Listed below are 8 films that contain zinc with their electron affinity, ionisation energy, mean nearest-neighbour distance and band gap. All values were calculated with PBE, using GPAW.

| crystal | crystal structure | film | electron affinity (eV) | ionisation energy (eV) | mean nearest-neighbour distance (Å) | band gap (eV) |
|---|---|---|---|---|---|---|
| SrZn2As2(11-20) | P-3m1 | 8.5 Å | 3.1 | 3.9 | 2.625 | 0.78 |
| Zn3TeSe2(110) | – | 12 Å, Te at the surface | 3.8 | 5.1 | 2.467 | 1.35 |
| ZnCd2SeS2(11-20) | P3m1 | 4.1 Å | 3.8 | 6.0 | 2.402 | 2.18 |
| Zn3TeSeS(11-20) | P3m1 | 8.2 Å | 3.7 | 5.6 | 2.402 | 1.83 |
| ZnGeAs2(110) | I-42d | 4.1 Å | 4.4 | 5.4 | 2.395 | 1.01 |
| ZnS(11-20) | P6_3mc | 3.8 Å | 3.2 | 6.2 | 2.264 | 2.98 |
| ZnGeO3(11-20) | R-3 | 5.0 Å | 5.1 | 7.1 | 1.880 | 1.92 |
| ZnWO4(001) | P2/c | 5.0 Å | 4.0 | 7.8 | 1.808 | 3.83 |

At the top of the range in mean nearest-neighbour distance stands SrZn2As2(11-20), with 2.625 Å. At the bottom stands ZnWO4(001), with 1.808 Å. On the whole, the ionisation energy is lower where the mean nearest-neighbour distance is larger. ZnCd2SeS2(11-20) goes against this. Its mean nearest-neighbour distance is larger than that of ZnGeAs2(110) (2.402 Å against 2.395 Å), yet its ionisation energy is higher (6.0 eV against 5.4 eV).